### Calculated lattice parameter a and elastic constant C33 for crystals of space group P4/nmm

For 7 crystals of space group P4/nmm I calculated the lattice parameter a and elastic constant C33 with r2SCAN in GPAW. The results are in the table that follows. The column with the mean atomic mass comes from the formula alone.

```
crystal,a (Å),mean atomic mass (u),C33 (GPa)
NaCuS,3.89,40,88.46
KNaSe,5.10,47,38.67
NaTiAs,4.19,49,72.46
CsLiCl2,4.90,53,39.89
NaCuSe,4.06,55,72.94
NaAgSe,4.63,70,60.74
CsLiBr2,5.19,75,31.99
```

Of all entries, NaCuS shows the highest elastic constant C33 (88.46 GPa), while CsLiBr2 shows the lowest elastic constant C33 (31.99 GPa). Without exception, the order by elastic constant C33 runs opposite to the order by lattice parameter a.